Below are 7 crystals of space group Cmcm with their formation energy, band gap on the k-point mesh and net spin moment per atom. The values come from calculations with PBE+U, run in VASP 6.6.1. Gaps under 0.1 eV are given as zero.

| crystal | formation energy (eV/atom) | gap on the k-point mesh (eV) | net moment per atom (μB) |
|---|---|---|---|
| Ba3VF10 | −3.78 | 2.60 | 0.071 |
| BaSr2MnF10 | −3.48 | 0.88 | 0.214 |
| La3CrSnO8 | −3.06 | 0.85 | 0.077 |
| MnGaF5 | −2.94 | 3.50 | 0.000 |
| MgVCuO4 | −2.22 | 1.40 | 0.000 |
| Mn2SnO5 | −1.95 | 0.94 | 0.000 |
| Mn2CdO5 | −1.60 | 0.00 | 0.750 |

The net spin moment per atom and the band gap on the k-point mesh tend to move in opposite directions. A larger net spin moment per atom mostly goes with a smaller band gap on the k-point mesh. One exception is Ba3VF10. It has a larger net spin moment per atom than Mn2SnO5 (0.071 μB against 0.000 μB), but a larger band gap on the k-point mesh (2.60 eV against 0.94 eV).